Each row is one of 16 point defects in crystals that contain zirconium. The density of states near the Fermi level and defect formation energy come from calculations with PBEsol. The program was GPAW.

```
crystal,crystal structure,defect,DOS within 0.4 eV of the Fermi level (states/eV per atom),defect formation energy (eV)
ZrHfTiN3,P3m1,"Zr-on-Ti antisite, +1.5% biaxial strain in the (0001) plane, cell of 24 atoms",0.333,-0.1
ZrPtSi2,Pmn2_1,"Si vacancy (next to 4 Pt, 3 Si and 3 Zr), cell of 31 atoms",0.359,0.3
ZrTaC2,Pmm2,"C vacancy (site 3 of 6), cell of 23 atoms",0.284,0.9
Zr3NbC4,R-3m,"C vacancy (next to 3 Nb and 3 Zr), cell of 31 atoms",0.260,1.0
ZrNb2,cubic Laves,"Nb vacancy, cell of 23 atoms",1.282,1.5
ZrP2,Pnma,"Zr vacancy, cell of 23 atoms",0.271,1.8
ZrTiGe2,Pmma,"Ge-on-Zr antisite, cell of 32 atoms",0.591,2.2
ZrTiSi4,P2/c,"Si vacancy (next to 5 Si, 1 Ti and 4 Zr), cell of 35 atoms",0.437,2.6
ZrTi2N3,P-3m1,"N vacancy (next to 6 Ti), cell of 23 atoms",0.418,2.9
Zr2HfN3,P-3m1,"N interstitial, cell of 25 atoms",0.264,3.0
Zr4HfN5,I4/m,"Zr vacancy, cell of 29 atoms",0.263,3.1
ZrCu5,F-43m,"Zr vacancy, cell of 23 atoms",0.468,3.3
ZrCuSiP,P4/nmm,"P interstitial, cell of 33 atoms",0.316,3.4
ZrTiN2,P4/mmm,"N vacancy (next to 2 Ti and 4 Zr), cell of 31 atoms",0.422,3.4
ZrN,NiAs type,"N vacancy, cell of 35 atoms",0.291,3.6
Zr5CN4,R-3m,"Zr vacancy (site 3 of 3), cell of 29 atoms",0.254,6.0
```

There is no clear link between density of states near the Fermi level and defect formation energy in this table. Of all the crystals here, the Zr vacancy in Zr5CN4 has the highest defect formation energy: 6.0 eV. At the other end sits the Zr-on-Ti antisite in ZrHfTiN3, with -0.1 eV.

The defects are neutral. Their energies are for atoms exchanged with the pure elements.